### Table of electron affinity, minimum direct gap and ionisation energy for sheets that contain tellurium

The following table holds calculated electron affinity, minimum direct gap and ionisation energy for 10 sheets that contain tellurium. We run all calculations with HSE06 in VASP 6.6.1. We take the structures from an earlier relaxation with PBE+D3(BJ).

| crystal | form | electron affinity (eV) | minimum direct gap (eV) | ionisation energy (eV) |
|---|---|---|---|---|
| Sc2Te3 | 2 layers | 4.6 | 1.8 | 5.547 |
| W2TeSe3 | 2 layers | 3.3 | 1.8 | 4.839 |
| WMoTe4 | single layer | 3.4 | 1.7 | 5.090 |
| CuTe2Cl | 2 layers | 4.4 | 1.5 | 5.819 |
| InCuTe2 | 2 layers | 3.7 | 1.3 | 4.934 |
| Sb4Te3Se3 | single layer | 4.4 | 1.3 | 5.345 |
| Bi4Te3S3 | single layer | 4.9 | 1.3 | 5.824 |
| Bi2Te2Se | parallel, Te over Bi | 4.4 | 1.0 | 5.403 |
| Bi2TeSe2 | 2 layers | 4.7 | 0.9 | 5.545 |
| BiSb3Te6 | 2 layers | 4.2 | 0.7 | 4.877 |

In most cases, a larger electron affinity goes together with a higher ionisation energy. Compare Bi2TeSe2 with CuTe2Cl: Bi2TeSe2 has the larger electron affinity, 4.7 eV against 4.4 eV, while its ionisation energy of 5.545 eV is lower than the 5.819 eV of CuTe2Cl.

BiSb3Te6 and WMoTe4 likewise go against it. With 4.2 eV, BiSb3Te6 has a larger electron affinity than WMoTe4 with 3.4 eV, yet the ionisation energy of BiSb3Te6 (4.877 eV) is lower than that of WMoTe4 (5.090 eV). Of all crystals in the table, Bi4Te3S3 has the highest ionisation energy (5.824 eV) and W2TeSe3 the lowest (4.839 eV).